# Maximum gap near the Fermi level and distance to the site's neighbours of point defects in crystals that contain selenium

This table summarizes calculated values of maximum gap near the Fermi level and distance to the site's neighbours for 11 point defects in crystals that contain selenium. Each value comes from HSE06, as implemented in the unnamed code.

```
crystal,crystal structure,defect,max. gap near the Fermi level (eV),mean distance to neighbours (Å)
PbSe,rock salt,6.25% Na,0.67,3.07
Zr2Te3Se,–,"Sb-doped, sheet, cell of 36 atoms",0.40,3.00
MgPb5Se4S2,C2/m,"Sb-doped, cell of 48 atoms",1.13,2.91
MgCu2SiSe4,Pmn2_1,"Sb-doped, cell of 32 atoms",0.83,2.63
GaCdSbSe,R3m,"S-doped, cell of 52 atoms",0.79,2.56
Al4CdP4Se,R3m,"S-doped, cell of 40 atoms",2.35,2.48
InCuSe2,I-42d,10% W,0.66,2.43
SrCuSeF,P4/nmm,"S-doped, cell of 32 atoms",2.47,2.42
Bi2SeO2,I4/mmm,"Gd-doped, cell of 25 atoms",1.54,2.33
Cu3PSe4,Pmn2_1,"S-doped, cell of 32 atoms",1.35,2.28
InAgSe2O8,C2/m,"S-doped, cell of 48 atoms",2.98,2.11
```

A larger distance to the site's neighbours generally goes along with a smaller maximum gap near the Fermi level in this set. Among the departures from this tendency is Sb-doped MgPb5Se4S2. Its distance to the site's neighbours of 2.91 Å exceeds the 2.43 Å of InCuSe2 with 10% W, whereas its maximum gap near the Fermi level (1.13 eV) is larger than the 0.66 eV found for InCuSe2 with 10% W. Although the distance to the site's neighbours of InCuSe2 with 10% W (2.43 Å) is close to that of S-doped SrCuSeF (2.42 Å), the maximum gap near the Fermi level is quite different: 0.66 eV for InCuSe2 with 10% W against 2.47 eV for S-doped SrCuSeF.